## Computed band gaps for crystals with the zinc-blende structure

We ran WC in GPAW 26.7.0 on 10 crystals with the zinc-blende structure. What came out is the band gaps you see in the table. The geometries here were relaxed with r2SCAN first. These calculations used them as they were. Everything is calculated except the mean atomic mass. That one you read off the formula.

```
crystal	mean atomic mass (u)	band gap (eV)
HgS	116.33	0.000
InSb	118.29	0.000
InAs	94.87	0.000
GaAs	72.32	0.416
InP	72.90	0.461
BAs	42.87	1.179
BP	20.89	1.291
ZnS	48.72	1.995
BeTe	68.31	2.946
BeS	20.54	3.905
```

Put the band gap next to the mean atomic mass. Mostly, when one goes up, the other goes down. Here's an exception. The band gap of BeTe, 2.946 eV, is larger than the 1.179 eV of BAs. Even so, the mean atomic mass of BeTe is higher: 68.31 u, where BAs has 42.87 u. Split the table. The 3 crystals that contain indium have a mean band gap of 0.154 eV. The others have 1.676 eV.